**Films that contain phosphorus: computed ionisation energy and minimum direct gap**

HSE06 calculations with VASP were performed for 8 films that contain phosphorus, and the resulting ionisation energy and minimum direct gap are given in the table. The geometries used here were obtained from an earlier relaxation with r2SCAN.

| crystal | crystal structure | film | ionisation energy (eV) | minimum direct gap (eV) |
|---|---|---|---|---|
| Al2In3As3P2(11-20) | R3m | 4.1 Å | 5.9 | 2.70 |
| MgGeP2(010) | Pna2_1 | 12.2 Å | 6.0 | 2.42 |
| In3As2P(100) | Imm2 | 4.3 Å | 5.6 | 2.38 |
| AlGa3PN3(010) | Cm | 8.3 Å | 5.7 | 2.30 |
| BaCdPF(100) | P4/nmm | 10.9 Å | 4.1 | 1.76 |
| Al5SbAs2P2(010) | Imm2 | 8.1 Å | 5.4 | 1.75 |
| In3SbAsP(010) | Cm | 6.5 Å | 5.3 | 1.45 |
| In3SbP2(010) | Imm2 | 19.3 Å | 4.9 | 0.99 |

Crystals with a higher ionisation energy tend to show a larger minimum direct gap as well. This tendency is not followed by In3SbAsP(010) and BaCdPF(100). Although the ionisation energy of In3SbAsP(010) is higher (5.3 eV against 4.1 eV), its minimum direct gap of 1.45 eV is smaller than the 1.76 eV of BaCdPF(100).